We calculate the gap between filled and empty levels and defect formation energy of 16 point defects in crystals that contain sulfur with r2SCAN in GPAW 26.7.0 and collect the values in the table below.

| crystal | crystal structure | defect | gap between filled and empty levels (eV) | defect formation energy (eV) |
|---|---|---|---|---|
| CuAgS | Cmcm | Cu vacancy, cell of 23 atoms | 0.00 | 0.24 |
| KAuS | Cmcm | Au interstitial, cell of 25 atoms | 0.00 | 2.52 |
| Hf2Sn2TeS7 | Cm | Te interstitial, cell of 25 atoms | 0.00 | 1.60 |
| YTlS2 | R-3m | Cu interstitial, cell of 29 atoms | 0.00 | 1.97 |
| SnS2 | Fd-3m | Li interstitial, cell of 25 atoms | 0.00 | -1.73 |
| Cd2SnS3 | P-3m1 | Cd-on-Sn antisite, cell of 24 atoms | 0.00 | -0.69 |
| Pb2SeS | P4/mmm | Se vacancy, cell of 31 atoms | 0.00 | 2.40 |
| Be3Cd3SeS5 | P3m1 | S vacancy (site 3 of 5), cell of 35 atoms | 0.64 | 4.89 |
| Pb4Te2SeS | Pmm2 | S-on-Se antisite, cell of 32 atoms | 0.65 | 0.07 |
| ZnHgTeS | P3m1 | Te vacancy, cell of 35 atoms | 0.72 | 1.97 |
| Pb3TeSeS | P3m1 | Se-on-Pb antisite (next to 3 S and 3 Se), cell of 24 atoms | 0.74 | 2.49 |
| ZrSn2S6 | – | S vacancy (next to 2 Sn and 1 Zr), sheet, cell of 26 atoms | 0.84 | 1.92 |
| KPt2S3 | R-3m | Pt interstitial, cell of 25 atoms | 1.02 | 0.82 |
| Cd2SeS | Cm | S interstitial, cell of 37 atoms | 1.05 | 1.16 |
| Zn2SeS | R3m | Se-on-S antisite, cell of 28 atoms | 2.08 | 0.26 |
| Mg3ZnS3O | Amm2 | Mg-on-Zn antisite, cell of 32 atoms | 2.87 | -1.09 |

Crystals that contain zinc (3 of them) reach a mean gap between filled and empty levels of 1.89 eV, against 0.38 eV for the rest. Knowing the defect formation energy tells us little about the gap between filled and empty levels here. All defects here are neutral. Their energies assume that atoms are exchanged with the pure elements.